**Density, minimum direct gap and lattice parameter a of crystals of space group P3m1 that contain nitrogen**

The density, minimum direct gap and lattice parameter a given here for 11 crystals of space group P3m1 that contain nitrogen come from PW91 calculations in GPAW 26.7.0. The formula, not the calculation, gives the mean atomic mass.

```
crystal    density (g/cm³)  minimum direct gap (eV)  mean atomic mass (u)   a (Å)
Y2AlInN4              4.95                      1.1                 46.96  3.6186
Sc2AlInN4             4.32                      1.7                 35.97  3.4602
GaInN2                6.32                      0.2                 53.14  3.4044
ScGaN2                4.46                      2.2                 35.67  3.3986
YAl3Ga2N6             4.44                      2.3                 32.78  3.2625
AlGa2N3               4.96                      2.1                 34.74  3.2037
YScAlN3               4.89                      1.6                 33.81  3.2033
GaAlN2                4.55                      2.6                 31.18  3.1892
AlBPN                 2.95                      1.3                 20.69  3.1758
ScAlInN3              5.78                      2.3                 38.13  3.1452
ScAlGaN3              5.12                      2.1                 30.61  3.0496
```

Y2AlInN4 has the largest lattice parameter a in the table (3.6186 Å), ScAlGaN3 the smallest lattice parameter a (3.0496 Å). Where the mean atomic mass is higher, the lattice parameter a is mostly larger as well. ScAlInN3 and YAl3Ga2N6 run against the tendency. ScAlInN3 has the higher mean atomic mass, 38.13 u against 32.78 u, yet the smaller lattice parameter a, 3.1452 Å against 3.2625 Å. The lattice parameter a averages 3.4071 Å among the 4 crystals that contain indium and 3.2118 Å among the others.

Compared with measurement, PW91 usually gives slightly larger volumes and hence slightly lower densities.